Computed formation energy, maximum zone-centre phonon frequency without LO shift and density for crystals of space group I4/mmm

Calculations with PBEsol in SIESTA provided the formation energy, maximum zone-centre phonon frequency without LO shift and density of 18 crystals of space group I4/mmm, which are listed in the table below.

| crystal | formation energy (eV/atom) | max. phonon at Γ, no LO shift (cm⁻¹) | density (g/cm³) |
|---|---|---|---|
| Na4LiBr5 | -1.789 | 271 | 3.30 |
| Nb2Ru | -0.174 | 250 | 9.76 |
| NaZn2Al2 | 0.136 | 379 | 3.68 |
| KZn2Al2 | 0.152 | 285 | 3.48 |
| Hf2Au | -0.462 | 171 | 15.51 |
| Na4LiH5 | -0.297 | 1098 | 1.35 |
| NiW2 | 0.268 | 148 | 16.66 |
| Sr2SiO4 | -3.076 | 622 | 5.30 |
| Ca2ZnH6 | -0.479 | 1409 | 2.87 |
| CuPdSn | -0.280 | 213 | 9.73 |
| Al3Mo | -0.245 | 386 | 4.92 |
| BaLi2Ta2O7 | -2.974 | 786 | 7.21 |
| Bi2SeO2 | -1.103 | 442 | 9.36 |
| TiTaAl2 | -0.331 | 324 | 7.32 |
| Hf2Cd | -0.117 | 144 | 12.43 |
| Al3W | -0.093 | 381 | 7.34 |
| MoSi2 | -0.600 | 437 | 6.33 |
| CuAg3 | 0.086 | 205 | 10.31 |

The table shows a tendency for the maximum zone-centre phonon frequency without LO shift to be lower in crystals whose density is higher. The comparison of Bi2SeO2 with Na4LiBr5 departs from the trend: the density is 9.36 g/cm³ for Bi2SeO2 and 3.30 g/cm³ for Na4LiBr5, but the maximum zone-centre phonon frequency without LO shift is 442 cm⁻¹ and 271 cm⁻¹, so Bi2SeO2 has the higher value.

Likewise, BaLi2Ta2O7 has a higher density than KZn2Al2 (7.21 g/cm³ versus 3.48 g/cm³), while its maximum zone-centre phonon frequency without LO shift is higher, at 786 cm⁻¹ against 285 cm⁻¹. Splitting the table by whether the crystals contain lithium gives a mean maximum zone-centre phonon frequency without LO shift of 718 cm⁻¹ for those 3 and 386 cm⁻¹ for the rest. The maximum zone-centre phonon frequency without LO shift ranges from 144 cm⁻¹ for Hf2Cd to 1409 cm⁻¹ for Ca2ZnH6.